Calculations with LDA in SIESTA 5.4.2 give the electron affinity, band gap and ionisation energy of 14 films that contain tellurium. The table collects the results. The structures used here come from an earlier relaxation with PBEsol.

```
crystal,crystal structure,film,electron affinity (eV),band gap (eV),ionisation energy (eV)
Zn2TeS(11-20),R3m,4.0 Å,2.96,3.0,6.0
Mg2TeS(11-20),P3m1,6.4 Å,3.11,2.6,5.7
CdHgTeS(11-20),R3m,4.4 Å,3.85,1.8,5.7
Cd3HgTe4(010),Cm,6.9 Å,3.71,1.8,5.5
YAgTe2(100),P-42_1m,6.9 Å,4.06,1.3,5.4
AlInTeC(11-20),R3m,3.9 Å,3.79,1.3,5.1
Cd2TeSe(11-20),P3m1,11.1 Å,4.23,1.3,5.6
Zn3Hg2Te5(100),I-4m2,6.6 Å,3.75,1.3,5.1
Hg3Te2Se(11-20),P3m1,9.0 Å,4.33,0.9,5.2
Ag2SnTe3(100),Imm2,4.6 Å,4.24,0.7,4.9
MnZnCdTe3(010),Imm2,4.4 Å,4.34,0.5,4.9
GaTlTe2(101),I4/mcm,10.5 Å,4.36,0.5,4.8
TeSe5(100),C2,5.3 Å,5.62,0.4,6.0
PdPtTe2(11-20),R3m,4.0 Å,5.17,0.3,5.4
```

At the top of the range lies Zn2TeS(11-20), with a band gap of 3.0 eV. At the bottom lies PdPtTe2(11-20), with 0.3 eV. Crystals with a larger band gap tend to have a smaller electron affinity. The rule is not strict. Not every pair follows this. CdHgTeS(11-20) has a band gap of 1.8 eV, and Zn3Hg2Te5(100) one of 1.3 eV. The electron affinity of CdHgTeS(11-20) is larger, however, at 3.85 eV compared with 3.75 eV. Consider the 3 crystals that contain sulfur. Their mean band gap is 2.5 eV. The remaining crystals average 0.9 eV.